### Computed values of maximum zone-centre phonon frequency without LO shift, density and formation energy for crystals that contain niobium

For 9 crystals that contain niobium, the maximum zone-centre phonon frequency without LO shift, density and formation energy given below were calculated with SevenNet-0, using SevenNet 0.13.0.

| crystal | structure | max. phonon at Γ, no LO shift (cm⁻¹) | density (g/cm³) | formation energy (eV/atom) |
|---|---|---|---|---|
| Nb2Si2C3 | I4/mmm | 806 | 5.673 | 0.2505 |
| Nb2Mn | P-3m1 | 204 | 8.230 | 0.0510 |
| Nb3Ru2C2N3 | Amm2 | 529 | 8.453 | -0.1712 |
| TaNb3V2C6 | C2/m | 630 | 8.236 | -0.4848 |
| TiNbSi4 | Amm2 | 343 | 4.723 | -0.5632 |
| Nb2GeO6 | P-3m1 | 660 | 5.893 | -2.0709 |
| Li3TaNb2O9 | Cmmm | 930 | 4.651 | -2.4462 |
| LiNbO3 | R3c | 837 | 4.409 | -2.5117 |
| K3TaNb2O9 | P4mm | 842 | 5.159 | -2.5514 |

The table shows a tendency for the formation energy and the maximum zone-centre phonon frequency without LO shift to vary in opposite directions. Although Nb2Si2C3 has a higher formation energy than TiNbSi4 (0.2505 eV/atom and -0.5632 eV/atom), its maximum zone-centre phonon frequency without LO shift of 806 cm⁻¹ is higher than the 343 cm⁻¹ of TiNbSi4. The maximum zone-centre phonon frequency without LO shift ranges from 204 cm⁻¹ for Nb2Mn to 930 cm⁻¹ for Li3TaNb2O9. It cannot be inferred from these calculations that all of the crystals are obtainable in practice, and some have so far been proposed only theoretically.